Calculated values of volume per atom, formation energy and density are given below for 16 crystals that contain sulfur. All calculations were performed with r2SCAN in the unnamed plane-wave code.

| crystal | structure | volume per atom (Å³) | formation energy (eV/atom) | density (g/cm³) |
|---|---|---|---|---|
| BaS | NiAs type | 33.3 | −2.345 | 4.226 |
| Zn5PbTe5S | P3m1 | 29.3 | −0.518 | 5.678 |
| Zr2SbAs3S12 | Pm | 29.2 | −0.568 | 2.887 |
| Pb2Se3S | R-3m | 28.9 | −0.108 | 6.539 |
| Hg5TeSeS3 | R3m | 28.5 | −0.200 | 7.604 |
| AuBiS2 | P-6m2 | 27.9 | −0.210 | 6.997 |
| Hf4TeSe2S5 | Cm | 25.1 | −1.631 | 6.404 |
| Zn5Te3S2 | R3m | 24.9 | −0.660 | 5.167 |
| Pb2SeS3 | Fmm2 | 24.7 | −0.415 | 6.603 |
| CdHgTeS | P4/mmm | 24.6 | −0.262 | 7.965 |
| Zn3Hg2SeS4 | I-4m2 | 22.5 | −0.665 | 5.925 |
| Mg2GaAuS4 | I-42m | 21.9 | −1.073 | 4.210 |
| TiZnCu2Se2S2 | Aem2 | 20.5 | −0.748 | 4.693 |
| Na2Sb2S3O3 | R3 | 18.7 | −0.883 | 3.850 |
| Li8S3O | Pm-3m | 13.4 | −1.554 | 1.736 |
| Li8Se3SO16 | P1 | 12.5 | −1.682 | 2.752 |

Crystals with a higher formation energy mostly have a higher density as well. Not all crystals follow this pattern. For Zr2SbAs3S12, the formation energy is −0.568 eV/atom and thus higher than the −1.631 eV/atom of Hf4TeSe2S5, while the density of Zr2SbAs3S12 (2.887 g/cm³) is lower than that of Hf4TeSe2S5 (6.404 g/cm³).

Averaged over the 3 crystals that contain oxygen, the formation energy is −1.373 eV/atom. The remaining crystals average −0.723 eV/atom. The formation energy ranges from −2.345 eV/atom for BaS to −0.108 eV/atom for Pb2Se3S.